Tellurium vacancies and their maximum shift of a host atom and gap between filled and empty levels

Below, 7 tellurium vacancies are listed together with their maximum shift of a host atom and gap between filled and empty levels. All values were obtained from calculations with PBE in VASP.

```json
[
  {"crystal": "ZnTe", "crystal structure": "zinc blende", "defect": "Te vacancy, cell of 31 atoms", "max. shift of a host atom (Å)": 1.23, "gap between filled and empty levels (eV)": 1.4},
  {"crystal": "Cd2TeSe", "crystal structure": "P-4m2", "defect": "Te vacancy, cell of 31 atoms", "max. shift of a host atom (Å)": 0.85, "gap between filled and empty levels (eV)": 0.9},
  {"crystal": "LiInTe2", "crystal structure": "I-42d", "defect": "Te vacancy, cell of 31 atoms", "max. shift of a host atom (Å)": 0.76, "gap between filled and empty levels (eV)": 1.1},
  {"crystal": "Mg2Zn3Te4Se", "crystal structure": "R3m", "defect": "Te vacancy (site 4 of 4), cell of 29 atoms", "max. shift of a host atom (Å)": 0.52, "gap between filled and empty levels (eV)": 0.6},
  {"crystal": "TeSe5", "crystal structure": "P1", "defect": "Te vacancy, cell of 29 atoms", "max. shift of a host atom (Å)": 0.38, "gap between filled and empty levels (eV)": 0.1},
  {"crystal": "Sn3PbTe4", "crystal structure": "Pm-3m", "defect": "Te vacancy (next to 2 Pb and 4 Sn), cell of 31 atoms", "max. shift of a host atom (Å)": 0.23, "gap between filled and empty levels (eV)": 0.0},
  {"crystal": "Te", "crystal structure": "P3_121", "defect": "Te vacancy, cell of 26 atoms", "max. shift of a host atom (Å)": 0.20, "gap between filled and empty levels (eV)": 0.0}
]
```

A larger gap between filled and empty levels is in general accompanied by a larger maximum shift of a host atom. An exception is formed by the Te vacancy in LiInTe2 and the Te vacancy in Cd2TeSe: the Te vacancy in LiInTe2 has the larger gap between filled and empty levels (1.1 eV against 0.9 eV), yet its maximum shift of a host atom is smaller (0.76 Å against 0.85 Å). With 1.23 Å, the maximum shift of a host atom of the Te vacancy in ZnTe is the largest in the table. That of the Te vacancy in Te, 0.20 Å, is the smallest.